The table below collects the formation energy and density of states near the Fermi level of 8 crystals that contain tungsten, all of which were calculated at the r2SCAN level with the unnamed plane-wave code.

\begin{tabular}{lrr}
\hline
crystal & formation energy (eV/atom) & DOS within 0.2 eV of the Fermi level (states/eV per atom) \\
\hline
AlRuWC (P-6m2) & 0.0211 & 0.460 \\
NbWMo (I4mm) & -0.0936 & 0.395 \\
Al2W3Mo3 (R32) & -0.1726 & 0.426 \\
Nb5V4W (P4/mmm) & 0.0462 & 1.565 \\
Ta2CrWN2 (P4mm) & -0.8317 & 0.268 \\
WB (I4\_1/amd) & -0.3790 & 0.279 \\
TaWSi2Ge2 (P4/mmm) & -0.1709 & 0.222 \\
NaWO3 (cubic perovskite) & -2.2842 & 0.197 \\
\hline
\end{tabular}

At one end of the range of formation energies stands Nb5V4W with 0.0462 eV/atom, at the other NaWO3 with -2.2842 eV/atom. In most of these crystals a higher formation energy is matched by a higher density of states near the Fermi level, although this holds as a tendency rather than a rule. One departure from the trend concerns TaWSi2Ge2 and WB. Although the formation energy of TaWSi2Ge2 is higher, at -0.1709 eV/atom compared with -0.3790 eV/atom, its density of states near the Fermi level is lower, 0.222 states/eV per atom against 0.279 states/eV per atom.